# Table of volume per atom and density for crystals that contain fluorine

Using the chgnet package at the CHGNet 0.3.0 level, the volume per atom and density were obtained for 8 crystals that contain fluorine. They are listed below. The mean atomic mass is fixed by the formula and is not an output of the calculations.

```
crystal          structure  mean atomic mass (u)  volume per atom (Å³)  density (g/cm³)
BaCoSbF             P4/nmm                 84.26                  23.1              6.1
CsMnF3    cubic perovskite                 48.97                  16.8              4.8
CaPdF4              I4/mcm                 37.08                  14.1              4.4
BeF2                P6_222                 15.67                  12.5              2.1
K2MgCrF6            I4/mmm                 26.85                  14.4              3.1
CoPdF4                Cmmm                 40.22                  13.2              5.0
PbF2                  Pnma                 81.73                  16.9              8.0
CsRbGeF6             F-43m                 45.00                  20.2              3.7
```

The mean atomic mass and the volume per atom tend to rise together. CoPdF4 and K2MgCrF6 go against this: CoPdF4 has the higher mean atomic mass (40.22 u against 26.85 u), yet its volume per atom is smaller (13.2 Å³ against 14.4 Å³). The volume per atom ranges from 12.5 Å³ for BeF2 to 23.1 Å³ for BaCoSbF.